Table of mean nearest-neighbour distance, density and formation energy for crystals that contain indium

Here we list 13 crystals that contain indium together with their mean nearest-neighbour distance, density and formation energy. The values are results of PBEsol+D3 calculations that we run in GPAW.

| crystal | structure | mean nearest-neighbour distance (Å) | density (g/cm³) | formation energy (eV/atom) |
|---|---|---|---|---|
| In2BiP | P-4m2 | 2.6464 | 6.435 | -0.0101 |
| In2CdS4 | spinel | 2.5197 | 5.037 | -0.7444 |
| InSb | wurtzite | 2.7951 | 5.830 | -0.0717 |
| GaInTe2 | P-3m1 | 2.6580 | 5.820 | -0.2846 |
| ZnIn2S4 | spinel | 2.4045 | 4.879 | -0.7650 |
| GaIn3H12 | R-3m | 1.8438 | 2.889 | 0.2738 |
| GaInSe2 | P-3m1 | 2.5425 | 5.496 | -0.5116 |
| In2BAsP2 | Imm2 | 2.1763 | 5.138 | -0.0952 |
| GaInS2 | P-3m1 | 2.4246 | 4.487 | -0.6504 |
| In2BiSb | P-4m2 | 2.8238 | 6.620 | -0.0076 |
| AlGaInAs3 | P3m1 | 2.4772 | 4.988 | -0.2800 |
| AlGaInSb3 | P3m1 | 2.6721 | 5.293 | -0.0773 |
| In2BiAs | P-4m2 | 2.7055 | 6.686 | -0.0329 |

At the top of the range for mean nearest-neighbour distance stands In2BiSb with 2.8238 Å. At the bottom stands GaIn3H12 with 1.8438 Å. As a rule, where the density is higher, the mean nearest-neighbour distance is larger too. The tendency does not hold for In2BiP and AlGaInSb3. With 6.435 g/cm³ against 5.293 g/cm³, In2BiP has the higher density, yet its mean nearest-neighbour distance (2.6464 Å) is smaller than that of AlGaInSb3 (2.6721 Å). We see the same break for In2BAsP2 compared with GaInS2. The density of In2BAsP2 is higher, at 5.138 g/cm³ against 4.487 g/cm³ for GaInS2, while its mean nearest-neighbour distance is smaller, at 2.1763 Å against 2.4246 Å. Going down a group in the series GaInS2 2.4246 Å, GaInSe2 2.5425 Å, GaInTe2 2.6580 Å, the mean nearest-neighbour distance increases at every step.